# Results for films that contain indium: mean nearest-neighbour distance, surface energy, work function and band gap

We have now completed PBEsol calculations in VASP for 10 films that contain indium, and the table below gives the resulting mean nearest-neighbour distance, surface energy, work function and band gap for each of them.

| crystal | crystal structure | film | mean nearest-neighbour distance (Å) | surface energy (J/m²) | work function (eV) | band gap (eV) |
|---|---|---|---|---|---|---|
| ScInN2(010) | C2/m | 8.1 Å | 2.174 | 2.28 | 4.263 | 0.000 |
| GaIn3Bi4(001) | I-42m | 14.7 Å | 2.982 | 0.28 | 4.267 | 0.000 |
| Ga2InCuO4(11-20) | P-6m2 | 7.5 Å | 1.923 | 1.17 | 4.469 | 0.000 |
| Ga2InAu2(0001) | P6_3/mmc | 19.3 Å | 2.634 | 0.84 | 4.196 | 0.000 |
| InAgBi(100) | Imm2 | 6.4 Å | 2.879 | 0.40 | 3.912 | 0.000 |
| GaInN2(11-20) | R-3m | 9.4 Å | 2.034 | 1.51 | 4.693 | 0.000 |
| Mg5In(10-10) | P-62m | 9.6 Å | 3.095 | 0.79 | 3.553 | 0.000 |
| In3Ru(001) | P4_2/mnm | 7.2 Å | 2.661 | 1.47 | 4.229 | 0.000 |
| InAgO2(10-10) | R-3m | 5.7 Å | 2.029 | 1.20 | 5.613 | 0.000 |
| In3NiPd(11-20) | P3m1 | 6.7 Å | 2.649 | 1.05 | 4.419 | 0.000 |

As the mean nearest-neighbour distance becomes larger, the work function generally becomes smaller, though a few crystals may depart from this pattern. This tendency does not hold everywhere. GaIn3Bi4(001) has a larger mean nearest-neighbour distance than Ga2InAu2(0001) (2.982 Å against 2.634 Å), yet its work function of 4.267 eV is larger than the 4.196 eV of Ga2InAu2(0001). Among these crystals, Mg5In(10-10) has the largest mean nearest-neighbour distance, at 3.095 Å, while Ga2InCuO4(11-20) has the smallest, at 1.923 Å.